# Table of mean nearest-neighbour distance and density for crystals that contain lithium

For 11 crystals that contain lithium, we calculated the mean nearest-neighbour distance and density with PBE+D3(BJ), using CP2K 2026.2, and gathered the results in the table. The mean atomic mass is not a calculated result. It follows directly from each crystal's formula.

| crystal | structure | mean nearest-neighbour distance (Å) | density (g/cm³) | mean atomic mass (u) |
|---|---|---|---|---|
| LiPb | Fdd2 | 2.97 | 7.729 | 107 |
| LiPb | Pmmn | 2.99 | 7.687 | 107 |
| LiGa | Fd-3m | 2.65 | 4.457 | 38 |
| Li2AgHF2 | P-3m1 | 2.09 | 4.420 | 27 |
| LiBr | rock salt | 2.69 | 3.712 | 43 |
| Li3Sb | Fm-3m | 2.76 | 3.656 | 36 |
| KLiI2 | P4/mmm | 3.29 | 3.488 | 75 |
| Li2Se | antifluorite | 2.55 | 3.032 | 31 |
| Li7InO4 | Pmmm | 1.89 | 2.866 | 19 |
| Li2Al3Ga | Pmmm | 2.53 | 2.716 | 27 |
| NaLi3Cl4 | Pm-3m | 2.60 | 2.185 | 23 |

Of all the crystals here, LiPb (Fdd2) has the highest density (7.729 g/cm³) and NaLi3Cl4 the lowest (2.185 g/cm³). Here mean atomic mass and density go hand in hand. Where the mean atomic mass is higher, the density is usually higher too.

The trend does not hold for KLiI2 and Li2AgHF2. With 75 u against 27 u, KLiI2 is the one whose mean atomic mass is higher, but its density is lower (3.488 g/cm³ against 4.420 g/cm³). The heavier atoms of KLiI2 would, on their own, make it denser than Li2AgHF2. What turns this around is the volume per atom, 35.69 Å³ for KLiI2 and 10.07 Å³ for Li2AgHF2. Density is mean atomic mass divided by that volume, so KLiI2 ends up the less dense of the two.